**Computed volume per atom, formation energy and density of crystals that contain gallium**

This table holds the volume per atom, formation energy and density that I calculated for 7 crystals that contain gallium. The calculations were done with PET-MAD-S 1.6 in UPET 0.3.1.

```
crystal      structure  volume per atom (Å³)  formation energy (eV/atom)  density (g/cm³)
Ti2GaN        P6_3/mmc                 12.95                       -1.36            5.754
Al2GaInN4          I-4                 11.80                       -0.99            5.183
Al3GaIn2As6         Cm                 24.65                       -0.48            4.658
AlGa5As6          P31m                 22.85                       -0.46            4.997
Ga2InP3          I-4m2                 21.96                       -0.45            4.375
BaNaGaIn2P4      P-42m                 27.74                       -0.34            3.882
TiGaAgPd         F-43m                 15.58                       -0.28            8.844
```

The largest volume per atom in the table belongs to BaNaGaIn2P4 (27.74 Å³), the smallest to Al2GaInN4 (11.80 Å³). As a rule, the volume per atom is smaller where the density is higher, though not in every case. An exception is TiGaAgPd: its density (8.844 g/cm³) is higher than that of Al2GaInN4 (5.183 g/cm³), yet its volume per atom (15.58 Å³) is larger than that of Al2GaInN4 (11.80 Å³). Although the atoms of TiGaAgPd take up more room than those of Al2GaInN4, TiGaAgPd is the denser of the two. This follows from the mean atomic mass, which is 83.0 u for TiGaAgPd and 36.8 u for Al2GaInN4. Since density is that mass over the volume per atom, the heavier atoms outweigh the extra volume.